What follows is a table of volume per atom, effective hole mass and density for 8 crystals of three elements, computed with AM05 in ABINIT. Unlike the other columns, the mean atomic mass follows from the formula alone.

| crystal | volume per atom (Å³) | hole mass (mₑ) | density (g/cm³) | mean atomic mass (u) |
|---|---|---|---|---|
| Li2P2C (I4/mmm) | 24.0 | 0.312 | 1.22 | 17.6 |
| TaIrGe (half-Heusler) | 17.6 | 0.647 | 14.01 | 148.6 |
| SrMgO2 (P4/mmm) | 13.9 | 1.043 | 4.31 | 36.0 |
| BaNaF3 (cubic perovskite) | 15.1 | 2.089 | 4.77 | 43.5 |
| Al3AsP2 (Imm2) | 21.3 | 0.310 | 2.83 | 36.3 |
| Sr2SeS (P4/mmm) | 28.6 | 0.456 | 4.16 | 71.6 |
| TaIrSn (half-Heusler) | 19.5 | 0.686 | 13.99 | 164.0 |
| TaIrSi (half-Heusler) | 17.0 | 0.682 | 13.05 | 133.8 |

By and large, the effective hole mass is smaller for crystals whose volume per atom is larger. Not every crystal follows the trend. For Sr2SeS the volume per atom is 28.6 Å³, larger than the 21.3 Å³ of Al3AsP2, and still its effective hole mass (0.456 mₑ) is larger than that of Al3AsP2 (0.310 mₑ).